### Results for crystals that contain cobalt: density and mean nearest-neighbour distance

The density and mean nearest-neighbour distance of 10 crystals that contain cobalt were computed in GPAW 26.7.0 at the MS2 level and are listed here. No calculation enters the mean atomic mass, which the formula alone fixes.

| crystal | structure | density (g/cm³) | mean nearest-neighbour distance (Å) | mean atomic mass (u) |
|---|---|---|---|---|
| Zr2HfCo6Si6 | C2/m | 7.4 | 2.3526 | 59 |
| AlCoCu | I4mm | 7.2 | 2.4360 | 50 |
| CrCo2Ge | Heusler | 8.8 | 2.4625 | 61 |
| Fe2Co5Ni | P4/mmm | 8.8 | 2.4731 | 58 |
| TiTaCo9W | P4mm | 11.6 | 2.4954 | 79 |
| AlCoAg | I4mm | 8.0 | 2.4955 | 65 |
| TiTaNbCo9 | P4mm | 10.3 | 2.5182 | 71 |
| Ga2CoRu | Heusler | 9.9 | 2.5363 | 75 |
| CoPt | P4/mmm | 15.8 | 2.6541 | 127 |
| HfCo | CsCl type | 12.7 | 2.7238 | 119 |

The density ranges from 7.2 g/cm³ for AlCoCu to 15.8 g/cm³ for CoPt. The mean atomic mass and the density mostly rise together across the table. AlCoAg and Fe2Co5Ni run against this tendency: AlCoAg has the higher mean atomic mass (65 u against 58 u), yet its density is lower, 8.0 g/cm³ against 8.8 g/cm³. Heavier atoms would raise the density of AlCoAg, but they take up more room: 13.46 Å³ per atom for AlCoAg, 11.03 Å³ for Fe2Co5Ni. As density is mean atomic mass over volume per atom, the volume wins and AlCoAg is less dense.